# Comparing density, net spin moment per atom, formation energy and volume per atom across crystals of space group F-43m

This table covers 11 crystals of space group F-43m. For each one it gives the density, net spin moment per atom, formation energy and volume per atom. We calculated these with PBEsol, using the unnamed code. These results say nothing about whether the crystals can be made. Some of them exist only on paper.

| crystal | density (g/cm³) | net moment per atom (μB) | formation energy (eV/atom) | volume per atom (Å³) |
|---|---|---|---|---|
| Fe2IrSn | 12.43 | 1.284 | 0.014 | 14.1 |
| LaTbFe4 | 9.38 | 2.140 | 0.008 | 15.4 |
| Fe2NiSn | 9.22 | 1.264 | -0.009 | 13.0 |
| CrFeCoGe | 8.88 | 0.750 | -0.111 | 11.2 |
| LaTbCo4 | 10.11 | 1.364 | -0.136 | 14.6 |
| InFe4AuSe8 | 7.20 | 0.283 | -0.233 | 19.2 |
| MnCoRhGe | 9.62 | 1.250 | -0.306 | 12.5 |
| LiAlFe4Se8 | 5.79 | 0.286 | -0.407 | 18.2 |
| GaMo4Se8 | 6.96 | 0.063 | -0.620 | 19.9 |
| MnFe2O4 | 5.37 | 1.114 | -1.272 | 10.2 |
| NaEuHfWO6 | 8.26 | 0.686 | -2.736 | 12.7 |

Crystals with a higher density mostly have a larger net spin moment per atom as well. This is a trend, not a strict rule. InFe4AuSe8 does not fit the trend when compared with MnFe2O4. It has the higher density of the two (7.20 g/cm³ and 5.37 g/cm³). However, its net spin moment per atom is smaller (0.283 μB and 1.114 μB). Fe2IrSn and LaTbFe4 do not follow the trend either. The net spin moment per atom of Fe2IrSn (1.284 μB) is smaller than the net spin moment per atom of LaTbFe4 (2.140 μB). This is even though the density of Fe2IrSn (12.43 g/cm³) is higher than that of LaTbFe4 (9.38 g/cm³). LaTbFe4 has the largest net spin moment per atom in the table, at 2.140 μB. GaMo4Se8 has the smallest net spin moment per atom, at 0.063 μB.